Crystals of space group P-1, calculated band gaps

For 10 crystals of space group P-1, VASP calculations at the LDA level give the band gaps shown below. The geometries come from an earlier relaxation with r2SCAN. Mean atomic masses are fixed by the formulas and need no calculation.

<table>
<tr><th>crystal</th><th>mean atomic mass (u)</th><th>band gap (eV)</th></tr>
<tr><td>TiTa8NbMo2</td><td>148.36</td><td>0.00</td></tr>
<tr><td>WSnTe2Se2</td><td>119.28</td><td>0.00</td></tr>
<tr><td>Al2AgAu</td><td>89.70</td><td>0.00</td></tr>
<tr><td>Ba2LaRuO6</td><td>61.06</td><td>0.00</td></tr>
<tr><td>NbBiO4</td><td>60.98</td><td>2.59</td></tr>
<tr><td>TiWMoSnS8</td><td>58.57</td><td>0.00</td></tr>
<tr><td>RuP3</td><td>48.50</td><td>0.93</td></tr>
<tr><td>Rb4SiO4</td><td>48.22</td><td>2.46</td></tr>
<tr><td>LiGaMo2O8</td><td>33.05</td><td>3.50</td></tr>
<tr><td>Sc8Al2GaInN12</td><td>31.93</td><td>0.64</td></tr>
</table>

With almost equal mean atomic masses, 48.50 u and 48.22 u, RuP3 and Rb4SiO4 still differ clearly in band gap: 0.93 eV against 2.46 eV. Crystals with a higher mean atomic mass mostly have a smaller band gap. Against this tendency, the mean atomic mass of NbBiO4 exceeds that of Sc8Al2GaInN12 (60.98 u against 31.93 u), while its band gap is larger: 2.59 eV against 0.64 eV. The 4 crystals that contain oxygen have a mean band gap of 2.14 eV. The others average 0.26 eV. Measured band gaps are usually larger than those from LDA.